### Surface energy, density of states near the Fermi level and work function of films that contain platinum

Calculated surface energy, density of states near the Fermi level and work function for 11 films that contain platinum follow. Method: PBEsol, program: VASP 6.6.1.

| crystal | crystal structure | film | surface energy (J/m²) | DOS within 0.2 eV of the Fermi level (states/eV per atom) | work function (eV) |
|---|---|---|---|---|---|
| InPtSn(010) | Pmmn | 9.1 Å | 0.92 | 0.44 | 4.55 |
| PtSb2(11-20) | P-3m1 | 7.9 Å | 0.97 | 0.64 | 4.65 |
| PdPtSi(100) | I-4m2 | 6.0 Å | 1.47 | 0.21 | 4.97 |
| PtGe(100) | Pnma | 11.5 Å | 1.53 | 0.33 | 4.87 |
| Al3Ni2Pt(100) | Cmmm | 6.2 Å | 1.60 | 0.46 | 4.82 |
| Li2Pt3B(001) | P4_332 | 8.4 Å | 1.67 | 0.34 | 4.50 |
| NiPtSiGe(010) | P2_1/m | 7.1 Å | 1.69 | 0.52 | 4.82 |
| Pt2Si(100) | I4/mmm | 3.9 Å | 1.80 | 0.46 | 5.46 |
| CoNiPdPt(110) | P4mm | 5.6 Å | 2.37 | 1.49 | 5.16 |
| VPt2(001) | Immm | 16.8 Å | 2.64 | 1.00 | 5.37 |
| NiPtMo(100) | Imm2 | 5.4 Å | 2.65 | 0.79 | 4.86 |

At the top of the density of states near the Fermi level range is CoNiPdPt(110) with 1.49 states/eV per atom. At the bottom is PdPtSi(100) with 0.21 states/eV per atom. As a rule, the density of states near the Fermi level is higher in crystals whose surface energy is higher. Compare Li2Pt3B(001) and PtSb2(11-20): surface energy is 1.67 J/m² and 0.97 J/m², density of states near the Fermi level is 0.34 states/eV per atom and 0.64 states/eV per atom. So Li2Pt3B(001) has the higher surface energy but the lower density of states near the Fermi level. Averaged over the 4 crystals that contain nickel, density of states near the Fermi level is 0.82 states/eV per atom. Over the remaining crystals it is 0.49 states/eV per atom.